A table of density of states near the Fermi level and mean nearest-neighbour distance for crystals that contain indium

The table below collects the density of states near the Fermi level and mean nearest-neighbour distance for 8 crystals that contain indium, computed with PW91 in SIESTA. Mean atomic mass is different: there is no calculation behind it, just the chemical formula.

```
crystal	structure	DOS within 0.2 eV of the Fermi level (states/eV per atom)	mean atomic mass (u)	mean nearest-neighbour distance (Å)
Li2In	Cmcm	0.28	42.9	2.844
GaInAsN	R3m	0.28	68.4	2.291
AlInSbP	P3m1	0.07	73.6	2.600
InCu	P4/mmm	0.35	89.2	2.881
InBSb2	R3m	0.17	92.3	2.471
InAg	P4/mmm	0.35	111.3	3.089
TaInSe2	P-6m2	0.46	113.4	2.738
InAu	P4/mmm	0.40	155.9	3.047
```

If we look down the density of states near the Fermi level column, TaInSe2 has the highest density of states near the Fermi level, 0.46 states/eV per atom, while AlInSbP has the lowest density of states near the Fermi level, 0.07 states/eV per atom. As a rough rule in this table, a higher density of states near the Fermi level goes along with a higher mean atomic mass, with some exceptions. One exception is Li2In against AlInSbP: Li2In has the higher density of states near the Fermi level (0.28 states/eV per atom against 0.07 states/eV per atom), yet its mean atomic mass is lower, 42.9 u against 73.6 u.